# Calculated elastic constant C44 and maximum zone-centre phonon frequency without LO shift of crystals of two elements

For 13 crystals of two elements, the elastic constant C44 and maximum zone-centre phonon frequency without LO shift were calculated with SCAN, using VASP 6.6.1. The results are given in the following table.

| crystal | structure | C44 (GPa) | max. phonon at Γ, no LO shift (cm⁻¹) |
|---|---|---|---|
| InS | rock salt | 17.9 | 96.10 |
| HgSe | zinc blende | 20.6 | 105.16 |
| InSe | rock salt | 22.1 | 128.02 |
| AlAs | wurtzite | 35.6 | 373.99 |
| TaN | rock salt | 45.3 | 376.57 |
| GaAs | zinc blende | 46.8 | 262.78 |
| AlAs | zinc blende | 58.4 | 364.96 |
| ZnO | zinc blende | 73.4 | 379.75 |
| CoSi2 | fluorite | 81.1 | 349.49 |
| HfRu | CsCl type | 92.9 | 165.23 |
| ZrN | rock salt | 122.5 | 486.76 |
| TaC | rock salt | 188.3 | 531.64 |
| VC | rock salt | 247.4 | 519.77 |

In most cases, a higher maximum zone-centre phonon frequency without LO shift was accompanied by a higher elastic constant C44. An exception to this tendency was TaN: its maximum zone-centre phonon frequency without LO shift was higher than that of HfRu (376.57 cm⁻¹ against 165.23 cm⁻¹), yet its elastic constant C44 was lower (45.3 GPa against 92.9 GPa). The elastic constant C44 ranged from 17.9 GPa for InS to 247.4 GPa for VC.